The table lists electron affinity and band gap for 14 films with (100) faces, all calculated with LDA in CP2K. These calculations use geometries relaxed earlier with r2SCAN.

```json
[
  {"crystal": "NaNiO2(100)", "crystal structure": "C2/m", "film": "5.0 Å", "electron affinity (eV)": 6.578, "band gap (eV)": 0.210},
  {"crystal": "AlInP2(100)", "crystal structure": "P-4m2", "film": "6.0 Å", "electron affinity (eV)": 5.057, "band gap (eV)": 0.438},
  {"crystal": "GaAlAs2(100)", "crystal structure": "Pmn2_1", "film": "6.1 Å", "electron affinity (eV)": 4.928, "band gap (eV)": 0.378},
  {"crystal": "MnSeO3(100)", "crystal structure": "Pnma", "film": "9.0 Å", "electron affinity (eV)": 4.556, "band gap (eV)": 0.944},
  {"crystal": "Sc2GeTe4(100)", "crystal structure": "I-4m2", "film": "8.8 Å", "electron affinity (eV)": 4.520, "band gap (eV)": 0.575},
  {"crystal": "Zn2CdSeS2(100)", "crystal structure": "I-4m2", "film": "7.9 Å", "electron affinity (eV)": 4.190, "band gap (eV)": 1.708},
  {"crystal": "Al2Ga3As5(100)", "crystal structure": "I-4m2", "film": "8.0 Å", "electron affinity (eV)": 4.115, "band gap (eV)": 1.048},
  {"crystal": "Al2InP3(100)", "crystal structure": "Imm2", "film": "4.0 Å", "electron affinity (eV)": 3.899, "band gap (eV)": 2.158},
  {"crystal": "ZnCd2Se2S(100)", "crystal structure": "I-4m2", "film": "4.2 Å", "electron affinity (eV)": 3.884, "band gap (eV)": 1.963},
  {"crystal": "Ga5As2P3(100)", "crystal structure": "C2", "film": "17.5 Å", "electron affinity (eV)": 3.834, "band gap (eV)": 1.004},
  {"crystal": "Zn5TeS4(100)", "crystal structure": "I-4m2", "film": "7.8 Å", "electron affinity (eV)": 3.803, "band gap (eV)": 1.381},
  {"crystal": "Si3GeSn2(100)", "crystal structure": "Imm2", "film": "4.1 Å, H-capped", "electron affinity (eV)": 3.507, "band gap (eV)": 1.258},
  {"crystal": "SiSn(100)", "crystal structure": "Imm2", "film": "4.2 Å, H-capped", "electron affinity (eV)": 3.144, "band gap (eV)": 1.845},
  {"crystal": "GeSiC2(100)", "crystal structure": "P-4m2", "film": "7.9 Å, H-capped", "electron affinity (eV)": 2.441, "band gap (eV)": 2.175}
]
```

The electron affinity broadly runs against the band gap: a larger band gap usually comes with a smaller electron affinity. Zn2CdSeS2(100) goes against this: its band gap is larger than that of Ga5As2P3(100) (1.708 eV against 1.004 eV), yet its electron affinity of 4.190 eV is larger than the 3.834 eV of Ga5As2P3(100). GeSiC2(100) has the largest band gap, at 2.175 eV. NaNiO2(100) has the smallest, at 0.210 eV.